## Maximum atomic spin moment and maximum gap near the Fermi level of point defects in crystals that contain oxygen from calculation

This table gives the maximum atomic spin moment and maximum gap near the Fermi level of 14 point defects in crystals that contain oxygen. Every value was computed with HSEsol using VASP. Relaxation of the structures had been done with PBE ahead of these runs.

```
crystal    crystal structure                                      defect  max. spin moment of an atom (μB)  max. gap near the Fermi level (eV)
Mn3Zn2O8              P6_3mc                  Ag-doped, cell of 26 atoms                              3.04                                1.03
Zn3CdO4                 P3m1  Zn vacancy (site 1 of 3), cell of 31 atoms                              0.42                                1.06
FeHO2                   Pnma            H interstitial, cell of 33 atoms                              4.18                                1.38
ZrTiPb2O6               Pmm2                   N-doped, cell of 30 atoms                              0.54                                1.44
LiCoO2                  R-3m                   F-doped, cell of 28 atoms                              0.37                                1.67
Mg3HgO4                 Cmmm                Hg vacancy, cell of 31 atoms                              0.23                                1.70
GaInO3              P6_3/mmc                  Cd-doped, cell of 30 atoms                              0.24                                1.94
PbTiO3                  P4mm                                      25% Sb                              0.26                                2.47
Mg3Zn2O5                C2/m                Zn vacancy, cell of 29 atoms                              0.40                                3.55
AlGaO3                  C2/m                                      25% Zn                              0.28                                3.80
LiIO3                   P6_3            F interstitial, cell of 31 atoms                              0.12                                3.99
ZrHfO4                  P2_1                  Sc-doped, cell of 24 atoms                              0.19                                4.45
SiO2                P4_12_12                                      25% Ga                              0.19                                5.75
KCaCO3F                P-6m2                 K vacancy, cell of 27 atoms                              0.14                                5.85
```

At 5.85 eV, the maximum gap near the Fermi level of the K vacancy in KCaCO3F is the largest listed. Ag-doped Mn3Zn2O8 sits at the other end with 1.03 eV. Across the table, maximum gap near the Fermi level mostly falls as maximum atomic spin moment increases, so a larger maximum atomic spin moment tends to mean a smaller maximum gap near the Fermi level. The Zn vacancy in Mg3Zn2O5 and the Hg vacancy in Mg3HgO4 run against this tendency: the Zn vacancy in Mg3Zn2O5 has the larger maximum atomic spin moment of the two (0.40 μB against 0.23 μB), yet its maximum gap near the Fermi level is larger (3.55 eV against 1.70 eV).